Lattice parameter b, mean nearest-neighbour distance and lattice parameter c of crystals of space group Pmc2_1 that contain boron

Below are lattice parameter b, mean nearest-neighbour distance and lattice parameter c for 11 crystals of space group Pmc2_1 that contain boron. All values come from PET-OMat-S calculations run in UPET.

| crystal | b (Å) | mean nearest-neighbour distance (Å) | c (Å) |
|---|---|---|---|
| B2PN | 5.04 | 1.6974 | 4.775 |
| AlBPN | 5.76 | 1.7812 | 5.018 |
| AlBN2 | 5.03 | 1.6645 | 4.578 |
| CoNiB2 | 3.92 | 1.9591 | 5.306 |
| FeCoB2 | 3.94 | 1.9641 | 5.278 |
| FeNiB2 | 3.94 | 1.9626 | 5.364 |
| AlBP2 | 6.27 | 2.0919 | 5.855 |
| Fe2CoNiB4 | 5.78 | 1.9634 | 7.310 |
| FePtB2 | 4.15 | 1.9893 | 5.805 |
| HfTiB2 | 4.80 | 2.1197 | 6.316 |
| CrFeB2 | 4.12 | 1.9645 | 5.480 |

For most crystals, the larger the mean nearest-neighbour distance, the larger the lattice parameter c. FePtB2 and Fe2CoNiB4 go against this. FePtB2 has the larger mean nearest-neighbour distance (1.9893 Å against 1.9634 Å), yet its lattice parameter c, 5.805 Å, is smaller than that of Fe2CoNiB4, 7.310 Å. FeCoB2 and FeNiB2 also run against the trend. The mean nearest-neighbour distance of FeCoB2 is larger (1.9641 Å against 1.9626 Å), but the lattice parameter c of FeCoB2, 5.278 Å, is smaller than the 5.364 Å found for FeNiB2. No crystal in the table exceeds the lattice parameter c of Fe2CoNiB4, 7.310 Å, and none falls below that of AlBN2, 4.578 Å. The mean nearest-neighbour distance hardly separates FeNiB2 (1.9626 Å) from Fe2CoNiB4 (1.9634 Å), while the lattice parameter c does, with 5.364 Å against 7.310 Å. Averaged over the 3 crystals that contain nitrogen, the lattice parameter c is 4.790 Å. For the remaining crystals it is 5.839 Å.